Effective electron mass and band gap of crystals of 5 elements

This table gives calculated effective electron mass and band gap for 10 crystals of 5 elements. The method is rSCAN, and the calculations were done in VASP 6.6.1. The crystal structures were relaxed beforehand with PBEsol.

| crystal | structure | electron mass (mₑ) | band gap (eV) |
|---|---|---|---|
| AlGa3In2As5P | Cm | 0.08 | 0.83 |
| AlGa3In2As3P3 | Cm | 0.11 | 1.16 |
| Mg3ZnCd2Se3S3 | P31m | 0.18 | 2.18 |
| AlGa3In2AsP5 | Cm | 0.21 | 1.43 |
| Rb2LuYMg8Sb8 | C2/m | 0.28 | 0.57 |
| Mg2Sc2AlGaO8 | Pm | 0.46 | 4.33 |
| CaLiSnHO4 | P2_1 | 0.47 | 3.21 |
| CaLiGeHO4 | P2_1 | 0.48 | 4.55 |
| CaLiSiHO4 | P2_1 | 0.50 | 5.63 |
| BaSrZrTiO6 | Pmmm | 0.64 | 2.72 |

Among these crystals, BaSrZrTiO6 has the largest effective electron mass (0.64 mₑ) and AlGa3In2As5P the smallest effective electron mass (0.08 mₑ). Where the band gap is larger, the effective electron mass is mostly larger too. Compare AlGa3In2As3P3 with Rb2LuYMg8Sb8. With 1.16 eV against 0.57 eV, AlGa3In2As3P3 has the larger band gap. Its effective electron mass, however, is smaller, at 0.11 mₑ against 0.28 mₑ. The mean effective electron mass is 0.51 mₑ for the 5 crystals that contain oxygen and 0.17 mₑ for all others. In the series CaLiSiHO4 0.50 mₑ, CaLiGeHO4 0.48 mₑ, CaLiSnHO4 0.47 mₑ, only one element changes, moving down its group, and the effective electron mass decreases every time.